# On the entropy at 298 K, shear modulus and Poisson's ratio of crystals of three elements

The table below lists the entropy at 298 K, shear modulus and Poisson's ratio of 14 crystals of three elements, as they were calculated with PBEsol in VASP 6.6.1.

| crystal | structure | entropy at 298 K (J/(K·mol of atoms)) | shear modulus (GPa) | Poisson's ratio |
|---|---|---|---|---|
| Hf2TiB6 | R-3m | 12.33 | 255 | 0.134 |
| LuTi3N4 | Pm-3m | 17.63 | 184 | 0.214 |
| Zn4Te3O | P-43m | 38.91 | 18 | 0.369 |
| Sc4Cu3Ag | Im-3m | 38.84 | 40 | 0.318 |
| ScHfN2 | P4/mmm | 17.42 | 190 | 0.203 |
| NbV2B6 | R-3m | 11.58 | 234 | 0.188 |
| LiTaO3 | P6_322 | 16.94 | 119 | 0.242 |
| In2BP3 | I-4m2 | 26.40 | 40 | 0.298 |
| ZrInCu2 | Heusler | 37.39 | 56 | 0.316 |
| BaWO4 | I4_1/a | 26.03 | 25 | 0.323 |
| Sc3TiRu4 | Im-3m | 30.13 | 76 | 0.310 |
| Sc3AlN4 | Imm2 | 15.08 | 74 | 0.314 |
| WPbO4 | I4_1/a | 27.54 | 25 | 0.349 |
| Al5BN6 | P31m | 9.55 | 134 | 0.248 |

Among the crystals of the table, Zn4Te3O had the highest entropy at 298 K, at 38.91 J/(K·mol of atoms), and Al5BN6 the lowest, at 9.55 J/(K·mol of atoms). Crystals with a higher shear modulus tended to have a lower entropy at 298 K. This did not hold for ZrInCu2 and BaWO4. The shear modulus of ZrInCu2 was higher (56 GPa against 25 GPa), while its entropy at 298 K was higher (37.39 J/(K·mol of atoms) against 26.03 J/(K·mol of atoms)). For the 4 crystals that contain nitrogen, the mean entropy at 298 K was 14.92 J/(K·mol of atoms). For the rest of the table it was 26.61 J/(K·mol of atoms).